**Results for crystals of space group Pm that contain carbon: lattice parameter b and lattice parameter a**

We ran optB88-vdW calculations in CP2K for 6 crystals of space group Pm that contain carbon, and the table shows the resulting lattice parameter b and lattice parameter a. Mean atomic masses are taken from the formulas and are not part of the calculated output.

| crystal | mean atomic mass (u) | b (Å) | a (Å) |
|---|---|---|---|
| TiVW2C2 | 81.8 | 3.01 | 4.6634 |
| TiTa2VC2 | 80.8 | 3.08 | 4.8436 |
| Si6GeC | 31.6 | 3.67 | 6.0992 |
| Ba2C2S2IN2Cl | 55.3 | 4.66 | 6.1429 |
| TaSi5Ge4C2 | 53.0 | 3.09 | 7.0763 |
| ZrSi5Ge4C2 | 45.5 | 3.12 | 7.0844 |

Of all entries, TiVW2C2 has the smallest lattice parameter a and ZrSi5Ge4C2 the largest, at 4.6634 Å and 7.0844 Å respectively. The mean atomic mass mostly runs against the lattice parameter a: when the lattice parameter a is larger, the mean atomic mass is usually lower.

The trend does not hold for TaSi5Ge4C2 and Si6GeC. TaSi5Ge4C2 has a larger lattice parameter a than Si6GeC (7.0763 Å and 6.0992 Å). Its mean atomic mass of 53.0 u is still higher than the 31.6 u of Si6GeC. Although Si6GeC and Ba2C2S2IN2Cl match closely in lattice parameter a, at 6.0992 Å and 6.1429 Å, they differ clearly in mean atomic mass, at 31.6 u and 55.3 u.